Computed values of mean nearest-neighbour distance, formation energy and density: crystals of space group R3m that contain oxygen

Calculations with PBE in Quantum ESPRESSO gave the mean nearest-neighbour distance, formation energy and density shown here for 10 crystals of space group R3m that contain oxygen. The mean atomic mass is not a calculated result. It follows from the chemical formula.

| crystal | mean nearest-neighbour distance (Å) | formation energy (eV/atom) | density (g/cm³) | mean atomic mass (u) |
|---|---|---|---|---|
| CaHfO2F2 | 2.17 | -3.573 | 6.36 | 48.1 |
| Ca2TiSnO6 | 2.05 | -2.551 | 4.46 | 34.3 |
| MgAlGaO4 | 1.95 | -2.343 | 4.12 | 26.4 |
| BaSrSO | 2.83 | -2.276 | 4.59 | 68.3 |
| V3CrO6 | 1.75 | -1.912 | 2.66 | 30.1 |
| Mg2Zn3O5 | 1.99 | -1.891 | 4.40 | 32.5 |
| Ga6BiPO14 | 1.83 | -1.615 | 5.48 | 40.1 |
| MgZn3SnO6 | 2.02 | -1.598 | 5.34 | 39.6 |
| BaMgTeO | 2.70 | -1.521 | 4.92 | 76.3 |
| MgCd7O8 | 2.18 | -1.163 | 5.98 | 58.7 |

- The largest mean nearest-neighbour distance in the table belongs to BaSrSO (2.83 Å), the smallest mean nearest-neighbour distance to V3CrO6 (1.75 Å).
- Where the mean nearest-neighbour distance is larger, the mean atomic mass is mostly higher as well.
- The tendency does not hold in every case. Compare Ca2TiSnO6 and Ga6BiPO14: the former has the larger mean nearest-neighbour distance (2.05 Å against 1.83 Å), but its mean atomic mass is lower (34.3 u against 40.1 u).